Calculated distance to the site's neighbours and change in volume per atom for 21 point defects in crystals that contain selenium are tabulated here. Method: PBE+D3(BJ), program: VASP 6.6.1.

| crystal | crystal structure | defect | mean distance to neighbours (Å) | change in volume (%) |
|---|---|---|---|---|
| TaInSe2S2 | Pm | Ti-doped, cell of 24 atoms | 2.4907 | -5.4 |
| PtSnSe2S2 | Pm | Ga-doped, cell of 24 atoms | 2.5449 | -4.0 |
| TiPtSe4 | P-3m1 | 25% As | 2.6004 | -3.5 |
| TiSn2Se6 | P-3m1 | Ga-doped, cell of 36 atoms | 2.6118 | -2.6 |
| VMoSe2S2 | P3m1 | Cr-doped, cell of 24 atoms | 2.3849 | -1.2 |
| Bi3Se4 | R-3m | 6.25% P | 2.9502 | -0.8 |
| Ga4TeSe3 | P3m1 | S-doped, cell of 32 atoms | 2.3973 | -0.7 |
| Sb2Se3 | Pnma | 4.17% As | 2.7312 | -0.5 |
| HfTeSe | P3m1 | As-doped, cell of 27 atoms | 2.6169 | -0.4 |
| Sb2Te2Se | R-3m | Cl-doped, −0.8% biaxial strain in the (0001) plane, cell of 35 atoms | 3.0729 | 0.0 |
| NbMoSe4 | P-3m1 | 16.7% Ta | 2.5801 | 0.0 |
| Hf2TiSe3S3 | P3m1 | 16.7% As | 2.5758 | 0.1 |
| HfMoSe4 | P-3m1 | 12.5% Sb | 3.0679 | 0.5 |
| Al4TeSeS2 | P3m1 | Cl-doped, cell of 32 atoms | 2.6277 | 0.6 |
| Ta2Se | P4/nmm | Hf-doped, cell of 24 atoms | 2.8178 | 0.7 |
| Hf4TeSe7 | Pm | 7.14% Bi | 3.0244 | 1.1 |
| HfSeS | P3m1 | 11.1% Bi | 3.0248 | 1.1 |
| PtSe2 | CdI2 type | Nb-doped, +2.4% biaxial strain in the (0001) plane, cell of 27 atoms | 2.6348 | 2.3 |
| Bi2Te2Se | P2/m | 25% I | 3.3664 | 2.5 |
| BiSbTe2Se | P2/m | 25% I | 3.2192 | 2.8 |
| Mo4Te2SeS5 | P3m1 | 25% Bi | 2.7097 | 8.4 |

Where the distance to the site's neighbours is larger, the change in volume per atom is larger in most cases. Cl-doped Sb2Te2Se and Nb-doped PtSe2 run against this: Cl-doped Sb2Te2Se has the larger distance to the site's neighbours (3.0729 Å against 2.6348 Å), yet its change in volume per atom is smaller, 0.0 % against 2.3 %. Likewise, Bi3Se4 with 6.25% P has a larger distance to the site's neighbours than Hf2TiSe3S3 with 16.7% As (2.9502 Å against 2.5758 Å) while its change in volume per atom (-0.8 %) is smaller than that of Hf2TiSe3S3 with 16.7% As (0.1 %). Of the entries, 8 contain tellurium. Their change in volume per atom averages 1.8 %, that of the others -1.0 %.